For 8 films that contain palladium, the density of states near the Fermi level and surface energy below were calculated with PBEsol in Quantum ESPRESSO 7.5.

```json
[
  {"crystal": "PdTe2(11-20)", "crystal structure": "CdI2 type", "film": "4.0 Å", "DOS within 0.2 eV of the Fermi level (states/eV per atom)": 0.548, "surface energy (J/m²)": 0.64},
  {"crystal": "PdSi(001)", "crystal structure": "P2_13", "film": "9.7 Å", "DOS within 0.2 eV of the Fermi level (states/eV per atom)": 0.363, "surface energy (J/m²)": 0.79},
  {"crystal": "Ag2Pd(100)", "crystal structure": "C2/m", "film": "4.6 Å", "DOS within 0.2 eV of the Fermi level (states/eV per atom)": 0.424, "surface energy (J/m²)": 1.24},
  {"crystal": "ZnAl4Pd(11-20)", "crystal structure": "R-3m", "film": "8.3 Å", "DOS within 0.2 eV of the Fermi level (states/eV per atom)": 0.441, "surface energy (J/m²)": 1.30},
  {"crystal": "MnPd(110)", "crystal structure": "CsCl type", "film": "17.4 Å", "DOS within 0.2 eV of the Fermi level (states/eV per atom)": 0.493, "surface energy (J/m²)": 1.56},
  {"crystal": "Ti2Pd3(001)", "crystal structure": "Cmcm", "film": "9.1 Å", "DOS within 0.2 eV of the Fermi level (states/eV per atom)": 0.891, "surface energy (J/m²)": 1.79},
  {"crystal": "MnCoNiPd(110)", "crystal structure": "Pmm2", "film": "8.5 Å", "DOS within 0.2 eV of the Fermi level (states/eV per atom)": 0.940, "surface energy (J/m²)": 1.98},
  {"crystal": "Co6Pd(100)", "crystal structure": "C2/m", "film": "11.8 Å", "DOS within 0.2 eV of the Fermi level (states/eV per atom)": 1.163, "surface energy (J/m²)": 2.94}
]
```

As a tendency, the surface energy is higher where the density of states near the Fermi level is higher. The tendency does not hold for PdTe2(11-20) against Ag2Pd(100). With a density of states near the Fermi level of 0.548 states/eV per atom against 0.424 states/eV per atom, PdTe2(11-20) still has a surface energy of 0.64 J/m², which is lower than the 1.24 J/m² of Ag2Pd(100). The highest density of states near the Fermi level belongs to Co6Pd(100), at 1.163 states/eV per atom, and the lowest density of states near the Fermi level to PdSi(001), at 0.363 states/eV per atom.